Volume per atom and density of states near the Fermi level of crystals of space group P3m1

VASP calculations with PBE gave the volume per atom and density of states near the Fermi level of the 8 crystals of space group P3m1 in the table.

```
crystal    volume per atom (Å³)  DOS within 0.2 eV of the Fermi level (states/eV per atom)
MgGeAs2                   26.16                                                      0.255
MnZnPI                    23.52                                                      0.241
InCuSn                    22.09                                                      0.344
Hf3GeSnC3                 18.18                                                      0.277
AlGa3PN3                  13.66                                                      0.060
VSnBC                     13.40                                                      0.559
TaCrMoC3                  10.16                                                      0.462
ZrNbSiO6                  10.00                                                      0.641
```

On the whole, the density of states near the Fermi level is lower for crystals whose volume per atom is larger. An exception: MgGeAs2 has a larger volume per atom than AlGa3PN3 (26.16 Å³ against 13.66 Å³), yet its density of states near the Fermi level is higher (0.255 states/eV per atom against 0.060 states/eV per atom). These results say nothing about whether every crystal listed can be made. Some have only been proposed on paper.